**Table of crystals of space group P3m1 that contain phosphorus: formation energy, band gap and lattice parameter a**

With PBE in ABINIT, the formation energy, band gap and lattice parameter a were calculated for 15 crystals of space group P3m1 that contain phosphorus. The results are listed in the table.

| crystal | formation energy (eV/atom) | band gap (eV) | a (Å) |
|---|---|---|---|
| Al3PN2 | −0.837 | 0.00 | 3.32 |
| Al4As3P | −0.515 | 1.65 | 4.00 |
| Al6SbAs2P3 | −0.461 | 0.42 | 4.02 |
| AlInP2 | −0.399 | 1.45 | 4.04 |
| Al2SbP | −0.313 | 0.24 | 4.13 |
| Ga6SbAs2P3 | −0.303 | 0.00 | 4.02 |
| Al3Sb2P | −0.251 | 0.27 | 4.23 |
| MgSiP2 | −0.237 | 0.00 | 3.89 |
| In4As3P | −0.223 | 0.00 | 4.33 |
| In6SbAs2P3 | −0.178 | 0.00 | 4.34 |
| Nb2PC | −0.127 | 0.00 | 3.41 |
| In2SbP | −0.110 | 0.00 | 4.44 |
| AlBSbP | −0.083 | 0.68 | 3.78 |
| In2PN | 0.109 | 0.00 | 3.88 |
| InBP2 | 0.167 | 0.00 | 3.65 |

For these crystals, the band gap cannot be told from the lattice parameter a. No clear relation is found. Of all entries, the lattice parameter a of In2SbP is largest (4.44 Å). That of Al3PN2 is smallest (3.32 Å).